Table of mean nearest-neighbour distance, interlayer binding energy, layer spacing and density of states near the Fermi level for sheets that contain titanium

For 6 sheets that contain titanium, the mean nearest-neighbour distance, interlayer binding energy, layer spacing and density of states near the Fermi level were calculated with PBE+D3(BJ), using GPAW. The results are given in the table below.

```
crystal                              form  mean nearest-neighbour distance (Å)  binding energy of the two layers (J/m²)  layer spacing (Å)  DOS within 0.2 eV of the Fermi level (states/eV per atom)
TiTe2                parallel, Te over Te                               2.7520                                     0.35              7.287                                                        0.5
TiS2                turned 180°, S over S                               2.4133                                     0.34              6.127                                                        0.1
TiTeSe               parallel, Se over Te                               2.6085                                     0.36              6.917                                                        0.4
ZrTiBr2        parallel, Br over a hollow                               2.6860                                     0.36              9.355                                                        0.6
TiSe2    turned 180°, Se over a deeper Se                               2.5454                                     0.49              6.087                                                        0.3
TiSeS              turned 180°, S over Ti                               2.4534                                     0.48              5.890                                                        0.3
```

The density of states near the Fermi level ranges from 0.1 states/eV per atom for TiS2 to 0.6 states/eV per atom for ZrTiBr2. On the whole, a larger mean nearest-neighbour distance goes together with a higher density of states near the Fermi level in this table. One exception concerns TiTe2 and ZrTiBr2. The mean nearest-neighbour distance is larger for TiTe2 (2.7520 Å) than for ZrTiBr2 (2.6860 Å), while the density of states near the Fermi level of TiTe2, at 0.5 states/eV per atom, is lower than that of ZrTiBr2, at 0.6 states/eV per atom.